## The mean nearest-neighbour distance, work function and density of states near the Fermi level of single layers

Below are 14 single layers. For each, the mean nearest-neighbour distance, work function and density of states near the Fermi level were calculated. The calculations used PBE in CP2K.

```
crystal,mean nearest-neighbour distance (Å),work function (eV),DOS within 0.2 eV of the Fermi level (states/eV per atom)
SbI2,3.369,4.92,0.541
GeSnTe4,2.897,5.19,0.657
Au2Te2S,2.730,4.73,0.598
TaNbTe2Se2,2.683,5.14,0.780
Hf3TaSe8,2.647,5.06,0.356
TaSnTe2S2,2.645,5.15,0.349
TaNbPdSe6,2.557,5.20,0.153
CuSe,2.458,5.70,0.768
TaMoS4,2.438,5.98,0.427
TiMoS4,2.416,6.13,0.566
VMoS4,2.371,5.95,0.506
FeS,2.176,4.86,0.500
NiClO,2.058,5.91,0.770
NbVO4,1.967,7.49,0.570
```

No clear trend links the density of states near the Fermi level to the work function in these crystals. The density of states near the Fermi level is highest for TaNbTe2Se2 and lowest for TaNbPdSe6. The values are 0.780 states/eV per atom and 0.153 states/eV per atom. The mean density of states near the Fermi level is 0.413 states/eV per atom for the 5 crystals that contain tantalum. It is 0.608 states/eV per atom for the remaining ones. The work function is almost equal for TaNbTe2Se2 (5.14 eV) and Hf3TaSe8 (5.06 eV). The density of states near the Fermi level is not: 0.780 states/eV per atom for TaNbTe2Se2, 0.356 states/eV per atom for Hf3TaSe8.